For 8 crystals that contain sulfur, the band gap and electronic permittivity were calculated with r2SCAN+D4 using the unnamed plane-wave code and are given below. Before the calculations, each crystal structure was relaxed with r2SCAN. Unlike the other columns, the mean atomic mass comes directly from the formula, not from the calculations.

```
crystal        structure  band gap (eV)  mean atomic mass (u)  electronic relative permittivity
In2TeS            Pmn2_1           1.46                  97.3                               9.8
CdS                  R3m           1.58                  72.2                               5.4
Li2In2SeS3            C2           2.50                  52.3                               4.8
Ga2S3                 Cc           2.33                  47.1                               5.5
CuAg2Se2C3SN3         Cm           2.16                  45.6                               3.8
AlGaCu2S4            I-4           1.71                  44.0                               6.7
CuAg2SeC3S2N3         Cm           2.25                  41.7                               3.7
CuAg2C3S3N3           Cm           2.38                  37.8                               3.7
```

Crystals with a higher mean atomic mass tend to have a higher electronic permittivity as well. Compared with AlGaCu2S4, Li2In2SeS3 has a higher mean atomic mass, 52.3 u against 44.0 u, and nevertheless a lower electronic permittivity, 4.8 against 6.7. The 3 crystals that contain carbon have a mean electronic permittivity of 3.7, the others one of 6.4.